Table lists 11 crystals of space group C2/m with Debye temperature, minimum optical phonon frequency and volume per atom, calculated with PET-OMat-S in UPET 0.3.1.

```
crystal,elastic Debye temperature (K),min. optical phonon at Γ (cm⁻¹),volume per atom (Å³)
MnCoSb6,284.8,65,24.7
Pt4SiGe,253.5,49,16.4
Ag3Mo5,236.8,29,16.4
Zr5TiN6,628.9,123,11.8
Mn2CoIr,447.6,125,11.7
CoCu4,377.6,134,11.6
Co4Ru,460.2,142,11.5
AlCo2Ni,436.4,96,11.4
Mn2Fe3,450.1,137,11.2
Hf2WMoN4,525.5,-155,11.0
Ti2Ta3C5,616.9,136,10.9
```

Range of Debye temperature: from 236.8 K for Ag3Mo5 to 628.9 K for Zr5TiN6. Where the Debye temperature is higher, the volume per atom is mostly smaller. Zr5TiN6 and AlCo2Ni go against the trend. Debye temperature: 628.9 K and 436.4 K. Volume per atom: 11.8 Å³ and 11.4 Å³, so the volume per atom of Zr5TiN6 is larger. The phonon frequencies are tabulated below, with imaginary frequencies written as negative numbers. A structure with one or more of these is not stable in this form.